## Results for crystals that contain gallium: minimum optical phonon frequency, density and maximum zone-centre phonon frequency without LO shift

This table records the minimum optical phonon frequency, density and maximum zone-centre phonon frequency without LO shift obtained for 10 crystals that contain gallium. All values were calculated with PBEsol in the unnamed code.

| crystal | min. optical phonon at Γ (cm⁻¹) | density (g/cm³) | max. phonon at Γ, no LO shift (cm⁻¹) |
|---|---|---|---|
| GaAu5P (P4/mmm) | 36 | 14.855 | 202 |
| AlGa2AsN2 (C222_1) | 111 | 5.234 | 623 |
| Ga4BiSbAs2 (Pmm2) | 40 | 6.011 | 236 |
| ScGa2Cu3O6 (C2/m) | 62 | 5.696 | 697 |
| Hf2Ga6C (Fm-3m) | −180 | 9.143 | 273 |
| Al3GaAsP3 (Pmm2) | 83 | 3.156 | 453 |
| GaInAsP (Pmc2_1) | 50 | 5.042 | 356 |
| Ga2CO (R-3m) | −188 | 6.810 | 579 |
| Ga3In2As5 (I-4m2) | 45 | 5.447 | 260 |
| Ga2BP3 (Imm2) | 103 | 3.990 | 696 |

Crystals with a higher density mostly had a lower minimum optical phonon frequency. One exception was GaAu5P: its density was higher than that of Ga2CO (14.855 g/cm³ against 6.810 g/cm³), yet its minimum optical phonon frequency was higher (36 cm⁻¹ against −188 cm⁻¹). The mean minimum optical phonon frequency was 66 cm⁻¹ for the 5 crystals that contain arsenic, and −33 cm⁻¹ for the rest.

The table gave phonon frequencies as computed, with imaginary frequencies written as negative values. Any negative entry therefore meant that the structure, as set up, was not stable.